The table below lists the lattice parameter a and minimum optical phonon frequency of 9 crystals of space group R3m that contain bismuth, which we calculate with PET-OMat-S in UPET.

| crystal | a (Å) | min. optical phonon at Γ (cm⁻¹) |
|---|---|---|
| Al3In2Bi5 | 4.68 | 18 |
| InAg2BiSb2 | 4.80 | 22 |
| InAu2BiSb2 | 4.66 | 23 |
| Al2Ga3BiAs4 | 4.15 | 29 |
| Al5Bi2Sb3 | 4.47 | 31 |
| BaHfBiSb | 4.41 | 70 |
| Y2Ni2BiSb | 4.54 | 95 |
| BiSb | 4.48 | 99 |
| BiP | 4.11 | 160 |

Where the lattice parameter a is larger, the minimum optical phonon frequency is mostly lower. An exception is Y2Ni2BiSb: its lattice parameter a of 4.54 Å is larger than that of Al2Ga3BiAs4 (4.15 Å), while its minimum optical phonon frequency of 95 cm⁻¹ is higher than that of Al2Ga3BiAs4 (29 cm⁻¹).

The minimum optical phonon frequency is highest for BiP, at 160 cm⁻¹, and lowest for Al3In2Bi5, at 18 cm⁻¹. Al5Bi2Sb3 and BiSb have nearly the same lattice parameter a, 4.47 Å and 4.48 Å, but their minimum optical phonon frequency differs clearly: 31 cm⁻¹ against 99 cm⁻¹. Averaged over the 3 crystals that contain indium, the minimum optical phonon frequency is 21 cm⁻¹, compared with 81 cm⁻¹ for the rest.